### Comparing sheets that contain bismuth by band gap, electron affinity and ionisation energy

The table brings together 10 sheets that contain bismuth and their band gap, electron affinity and ionisation energy, every figure the result of a calculation with PBE+D3(BJ), run in SIESTA 5.4.2.

\begin{tabular}{lrrrr}
\hline
crystal & form & band gap (eV) & electron affinity (eV) & ionisation energy (eV) \\
\hline
SrBi2O4 & 2 layers & 2.5 & 1.946 & 4.4 \\
BiSbI6 & single layer & 2.3 & 3.706 & 6.1 \\
BiSb3Te6 & single layer & 0.9 & 4.128 & 5.0 \\
Bi3SbTe6 & single layer & 1.0 & 4.165 & 5.2 \\
Bi2Sb4Te7Se2 & single layer & 0.7 & 4.295 & 5.0 \\
BiSbSe2I2 & 2 layers & 1.4 & 4.297 & 5.7 \\
Bi4Sb2Te9 & 2 layers & 0.5 & 4.310 & 4.9 \\
Bi2Te2S & 2 layers & 0.6 & 4.495 & 5.1 \\
ZnBi2Se4 & 2 layers & 0.6 & 4.747 & 5.3 \\
BiSbS3 & single layer & 0.8 & 5.242 & 6.1 \\
\hline
\end{tabular}

Where the band gap is larger, the electron affinity is usually smaller. The comparison of BiSbS3 with Bi4Sb2Te9 goes against the trend. With 0.8 eV to 0.5 eV, BiSbS3 has the larger band gap, but with 5.242 eV to 4.310 eV, its electron affinity is the larger of the two.